We calculated the density, mean nearest-neighbour distance and Young's modulus of 8 crystals of space group Pmmm that contain oxygen with PBE, using the unnamed plane-wave code, and the results are given below.

<table>
<tr><th>crystal</th><th>density (g/cm³)</th><th>mean nearest-neighbour distance (Å)</th><th>Young's modulus (GPa)</th></tr>
<tr><td>ZrHfSn2O8</td><td>6.87</td><td>2.10</td><td>233.79</td></tr>
<tr><td>SiGe2SnO8</td><td>5.77</td><td>1.89</td><td>291.61</td></tr>
<tr><td>ZrHfGe2O8</td><td>6.51</td><td>1.99</td><td>249.06</td></tr>
<tr><td>BaSrHfTiO6</td><td>6.69</td><td>2.18</td><td>245.08</td></tr>
<tr><td>TiIr2RuO8</td><td>8.47</td><td>1.98</td><td>262.80</td></tr>
<tr><td>ZrSiGe2O8</td><td>5.27</td><td>1.90</td><td>282.05</td></tr>
<tr><td>ZrHfSiGeO8</td><td>6.19</td><td>1.94</td><td>258.47</td></tr>
<tr><td>HfSiGe2O8</td><td>6.49</td><td>1.89</td><td>294.46</td></tr>
</table>

On the whole, the mean nearest-neighbour distance fell as the Young's modulus rose, though not in every case. One exception was BaSrHfTiO6: its Young's modulus was higher than that of ZrHfSn2O8 (245.08 GPa against 233.79 GPa), yet its mean nearest-neighbour distance was larger (2.18 Å against 2.10 Å).